This page collects calculated minimum direct gap, volume per atom, formation energy and density for 16 crystals of three elements. The calculations used rVV10 in the unnamed plane-wave code.

```
crystal    structure  minimum direct gap (eV)  volume per atom (Å³)  formation energy (eV/atom)  density (g/cm³)
HgPbTe2         P3m1                    0.364                  42.1                     −0.0793            6.533
GeSn3O4         P4mm                    1.628                  17.8                     −1.3760            5.751
H16C11S2         P-1                    1.716                   8.8                     −0.1312            1.388
Sc2Ge2Te5      P-3m1                    0.850                  29.8                     −0.6664            5.414
H27C17S          P-1                    2.547                   8.0                     −0.1875            1.214
HCCl2         P2_1/c                    4.887                  16.9                     −0.3447            2.061
Sc2GeTe4        R-3m                    1.048                  30.1                     −0.8314            5.302
W4TeS7          P3m1                    0.785                  19.5                     −0.7487            7.728
W3Te5S            Cm                    0.935                  25.6                     −0.1074            8.807
CdSnO2        Cmc2_1                    1.211                  15.9                     −1.2463            6.886
Al2TeSe          R3m                    0.950                  28.8                     −0.5209            3.759
CrMoO6            Pm                    1.522                  12.4                     −1.8785            4.079
PaBr3O          C2/m                    1.653                  29.0                     −2.3761            5.568
W4Te5S3           Cm                    1.002                  23.7                     −0.2894            8.582
MoTeSe         P-3m1                    1.128                  23.9                     −0.3595            7.007
AlB2Sb3         Amm2                    0.518                  26.6                      0.7577            4.302
```

On the whole, the minimum direct gap is smaller in crystals whose volume per atom is larger. An example against the trend: PaBr3O has a volume per atom of 29.0 Å³, W4TeS7 one of 19.5 Å³. The minimum direct gap of PaBr3O is 1.653 eV, which is larger than 0.785 eV for W4TeS7. The tendency also fails for Sc2GeTe4 and AlB2Sb3. Sc2GeTe4 has a larger volume per atom than AlB2Sb3 (30.1 Å³ vs. 26.6 Å³). Its minimum direct gap, however, is larger than that of AlB2Sb3 (1.048 eV vs. 0.518 eV). The 3 crystals that contain carbon have a mean minimum direct gap of 3.050 eV. The others average 1.046 eV.